This table contains 11 crystals that contain aluminium with their band gap, mean nearest-neighbour distance and longitudinal speed of sound, calculated with BEEF-vdW in VASP 6.6.1.

| crystal | structure | band gap (eV) | mean nearest-neighbour distance (Å) | longitudinal speed of sound (km/s) |
|---|---|---|---|---|
| AlAgTe2 | I-42d | 1.11 | 2.7127 | 3.4 |
| Al2CuAgTe4 | I-4 | 1.01 | 2.6796 | 3.7 |
| AlCuTe2 | I-42d | 1.06 | 2.6421 | 3.9 |
| AlGaIr2 | P4/mmm | 0.00 | 2.6282 | 4.5 |
| Al4Cu2AsPSe4 | C222 | 0.90 | 2.4286 | 5.1 |
| NbAlPb2O6 | Fm-3m | 2.67 | 2.1299 | 5.8 |
| Al4Co2AgRu | I4/mmm | 0.00 | 2.5072 | 6.3 |
| TiNbAl2 | P4/mmm | 0.00 | 2.8324 | 6.7 |
| AlFe | CsCl type | 0.00 | 2.4914 | 7.3 |
| Sr2NbAlO6 | Fm-3m | 3.03 | 2.1110 | 7.5 |
| Zr2AlB6 | R-3m | 0.00 | 2.0111 | 9.5 |

The largest value of longitudinal speed of sound belongs to Zr2AlB6 (9.5 km/s), the smallest to AlAgTe2 (3.4 km/s). A larger mean nearest-neighbour distance mostly goes with a lower longitudinal speed of sound. One exception: mean nearest-neighbour distance is 2.8324 Å for TiNbAl2 and 2.6282 Å for AlGaIr2, while longitudinal speed of sound is 6.7 km/s for TiNbAl2 and 4.5 km/s for AlGaIr2, so the longitudinal speed of sound of TiNbAl2 is higher despite its larger mean nearest-neighbour distance. Another case: Al4Co2AgRu has a larger mean nearest-neighbour distance than Al4Cu2AsPSe4 (2.5072 Å vs. 2.4286 Å), while the longitudinal speed of sound of Al4Co2AgRu (6.3 km/s) is higher than that of Al4Cu2AsPSe4 (5.1 km/s). The 3 crystals that contain tellurium have a mean longitudinal speed of sound of 3.7 km/s. For the others, the mean is 6.6 km/s.